Here are 9 point defects in crystals that contain oxygen, each with its density of states near the Fermi level, defect formation energy, outward shift of the neighbours and maximum shift of a host atom. None of these numbers is measured. They come from PBEsol calculations that I ran in VASP.

```
crystal,crystal structure,defect,DOS within 0.4 eV of the Fermi level (states/eV per atom),defect formation energy (eV),mean outward shift of neighbours (Å),max. shift of a host atom (Å)
Sr2NbRuO6,I4/m,"Sr vacancy, cell of 29 atoms",0.31,4.9,0.04,0.3
BaNb2PbO6,Fm-3m,"Pb-on-Nb antisite, cell of 30 atoms",0.21,4.3,0.23,0.9
PtMoO4,Cmmm,"Mo vacancy, cell of 23 atoms",0.44,4.2,0.14,0.2
GaAgO2,R-3m,"O vacancy, cell of 27 atoms",0.01,3.8,-0.13,0.6
Zr2CO,R-3m,"C vacancy, cell of 27 atoms",0.40,2.8,0.06,0.1
KSrNbPO6,F-43m,"Sr vacancy, cell of 39 atoms",0.29,2.3,0.03,0.1
IrRuO4,P-42_1m,"Ru-on-Ir antisite, cell of 24 atoms",0.53,-0.8,-0.01,0.0
NbPbO3,cubic perovskite,"Pb vacancy, cell of 39 atoms",0.32,-1.6,0.05,0.1
SrPd3O4,Pm-3n,"Sr-on-Pd antisite, cell of 32 atoms",0.19,-2.7,0.23,0.2
```

Crystals with a higher density of states near the Fermi level mostly turn out to have a smaller maximum shift of a host atom. The Mo vacancy in PtMoO4 and the Sr vacancy in KSrNbPO6 break the pattern. With 0.44 states/eV per atom, the Mo vacancy in PtMoO4 has the higher density of states near the Fermi level (against 0.29 states/eV per atom for the Sr vacancy in KSrNbPO6), while its maximum shift of a host atom of 0.2 Å is larger than the 0.1 Å of the Sr vacancy in KSrNbPO6. The densities of states near the Fermi level range from 0.01 states/eV per atom for the O vacancy in GaAgO2 up to 0.53 states/eV per atom for the Ru-on-Ir antisite in IrRuO4.

All defects here are neutral, and I give their energies for atoms exchanged with the pure elements.